**Table: volume per atom, density and formation energy of crystals that contain lead**

This table collects calculated volume per atom, density and formation energy for 12 crystals that contain lead. The calculations used PBEsol and were carried out in Quantum ESPRESSO 7.5. Mean atomic masses are taken from the chemical formulas, not from the calculations.

<table>
<tr><th>crystal</th><th>volume per atom (Å³)</th><th>mean atomic mass (u)</th><th>density (g/cm³)</th><th>formation energy (eV/atom)</th></tr>
<tr><td>CdPbTe2 (P-4m2)</td><td>40.15</td><td>143.7</td><td>5.94</td><td>−0.19</td></tr>
<tr><td>ZnPbSe2 (P3m1)</td><td>28.89</td><td>107.6</td><td>6.19</td><td>−0.44</td></tr>
<tr><td>Ge11Pb5 (P3m1)</td><td>28.01</td><td>114.7</td><td>6.80</td><td>0.26</td></tr>
<tr><td>AlPb3 (Cu3Au type)</td><td>27.49</td><td>162.1</td><td>9.80</td><td>0.16</td></tr>
<tr><td>Pb2SeS (R-3m)</td><td>26.96</td><td>131.4</td><td>8.09</td><td>−0.55</td></tr>
<tr><td>CaZrPd2Pb (Cmmm)</td><td>20.62</td><td>110.3</td><td>8.88</td><td>−0.60</td></tr>
<tr><td>Ru2Pb3 (P-4c2)</td><td>20.59</td><td>164.7</td><td>13.29</td><td>0.29</td></tr>
<tr><td>RhPb (P6/mmm)</td><td>20.51</td><td>155.1</td><td>12.55</td><td>−0.09</td></tr>
<tr><td>Sc2ZnPb (P4/mmm)</td><td>20.51</td><td>90.6</td><td>7.34</td><td>−0.37</td></tr>
<tr><td>BaSrPb2O6 (Pmma)</td><td>15.24</td><td>73.5</td><td>8.01</td><td>−1.79</td></tr>
<tr><td>CuPb2O3 (Immm)</td><td>14.78</td><td>87.7</td><td>9.85</td><td>−0.86</td></tr>
<tr><td>NbVGa2Pb4O12 (I4/mmm)</td><td>12.04</td><td>65.2</td><td>8.99</td><td>−1.83</td></tr>
</table>

Ru2Pb3 shows the highest formation energy in the table (0.29 eV/atom). The lowest formation energy belongs to NbVGa2Pb4O12 (−1.83 eV/atom). There is a positive tendency: where the formation energy is higher, the mean atomic mass is usually higher. Compare Ge11Pb5 and CdPbTe2: the formation energy is 0.26 eV/atom for Ge11Pb5 and −0.19 eV/atom for CdPbTe2, so Ge11Pb5 has the higher formation energy. Its mean atomic mass is nevertheless lower, at 114.7 u against 143.7 u.